Table of shear modulus, formation energy and bulk modulus for crystals of four elements

This table gives shear modulus, formation energy and bulk modulus for 10 crystals of four elements. Calculations done in UPET at the PET-OMat-S level.

| crystal | structure | shear modulus (GPa) | formation energy (eV/atom) | bulk modulus (GPa) |
|---|---|---|---|---|
| Cd2BiAsSe6 | P31m | 6 | −0.18 | 25 |
| Ga2InBSb4 | P3m1 | 13 | 0.17 | 48 |
| BaTiH2Se2 | Pmm2 | 39 | −0.84 | 65 |
| La2AuPt3Si4 | Amm2 | 40 | −0.96 | 120 |
| Al4CoNi2Rh | Fmm2 | 54 | −0.72 | 166 |
| Ti2TaAl8W | Imm2 | 69 | −0.27 | 122 |
| TaNbSbAs | Pc | 71 | −0.24 | 146 |
| MnFeNi5Pd | Amm2 | 85 | −0.10 | 172 |
| ZrTaNbN3 | P3m1 | 86 | −1.23 | 282 |
| YSc3AlN5 | R3m | 125 | −1.70 | 191 |

Largest value of shear modulus is for YSc3AlN5 (125 GPa). Smallest is for Cd2BiAsSe6 (6 GPa). Most crystals here follow one pattern. The higher the bulk modulus, the higher the shear modulus. A few break it. Al4CoNi2Rh is an exception with respect to Ti2TaAl8W. Its bulk modulus is higher (166 GPa against 122 GPa), but its shear modulus is lower (54 GPa against 69 GPa). 3 crystals contain aluminium. Their mean shear modulus is 83 GPa. The others average 49 GPa.